This table holds calculated volume per atom and formation energy for 13 crystals of space group Pm that contain tellurium. The method is PET-OMat-S, and the program is UPET. Some of these crystals exist only on paper, and calculations like these do not tell whether all of them can be made.

| crystal | volume per atom (Å³) | formation energy (eV/atom) |
|---|---|---|
| NbBiTe5 | 52.513 | 0.04 |
| TaNbTe5 | 36.238 | -0.03 |
| ScNi6Te2C2 | 15.038 | -0.03 |
| Ge4BiSb3Te10 | 32.809 | -0.09 |
| ScNi6TeC2S | 13.995 | -0.10 |
| GaAuTeS | 28.518 | -0.14 |
| GaCuTeS | 27.028 | -0.19 |
| GaIn2Te2S2 | 30.283 | -0.34 |
| Cd5Hg3Te8 | 36.608 | -0.34 |
| ZnSnTeSe | 31.101 | -0.35 |
| Cd5Te3SeS | 32.871 | -0.50 |
| Zn2TeSe | 26.491 | -0.58 |
| MgZn3Te2SeS | 26.487 | -0.70 |

The volume per atom ranges from 13.995 Å³ for ScNi6TeC2S up to 52.513 Å³ for NbBiTe5. In this table the volume per atom and the formation energy show no clear relation. Ge4BiSb3Te10 (volume per atom 32.809 Å³) and Cd5Te3SeS (volume per atom 32.871 Å³) are nearly level in volume per atom. In formation energy they differ clearly, -0.09 eV/atom against -0.50 eV/atom.